This screening covers 11 point defects in crystals that contain oxygen. For each crystal, the change in volume per atom and distance to the site's neighbours were computed at the SevenNet-l3i5 level using SevenNet 0.13.0.

| crystal | crystal structure | defect | change in volume (%) | mean distance to neighbours (Å) |
|---|---|---|---|---|
| WO3 | P4/nmm | La-doped, cell of 32 atoms | 2.75 | 2.3251 |
| Sr2RuSnO6 | I4/m | 16.7% N | 1.49 | 2.0064 |
| ZrHfSi2O8 | Cm | 25% V | 3.54 | 1.9719 |
| Mg3Zn2O5 | R-3m | 20% F | 24.34 | 2.4190 |
| Mg3Al2O6 | R3m | 16.7% N | 2.54 | 2.0429 |
| Na2WO4 | spinel | Mo-doped, cell of 28 atoms | -0.23 | 1.8054 |
| CuO | P4_2/mmc | 25% N | -1.42 | 1.9174 |
| Ba3In2SeO5 | P4/mmm | Bi-doped, cell of 44 atoms | 2.15 | 3.9855 |
| Zr3Ti2Pb5O15 | Cm | Al-doped, cell of 25 atoms | -0.59 | 1.8007 |
| Ga3InO6 | Cm | N-doped, cell of 30 atoms | 0.77 | 1.9949 |
| Mg2Zn3O5 | I-4m2 | 20% F | 4.48 | 2.1331 |

Sorting by change in volume per atom roughly sorts the crystals by distance to the site's neighbours as well. Where the change in volume per atom is larger, the distance to the site's neighbours is usually larger. ZrHfSi2O8 with 25% V and Bi-doped Ba3In2SeO5 run against this trend. ZrHfSi2O8 with 25% V has the larger change in volume per atom (3.54 % against 2.15 %). Yet its distance to the site's neighbours is smaller, at 1.9719 Å against 3.9855 Å. The change in volume per atom of Mg3Zn2O5 with 20% F is the largest in this set, at 24.34 %. At the other end, CuO with 25% N has a change in volume per atom of -1.42 %. Of the crystals listed, 3 contain magnesium. These have a mean change in volume per atom of 10.45 %, compared with 1.06 % for the remainder.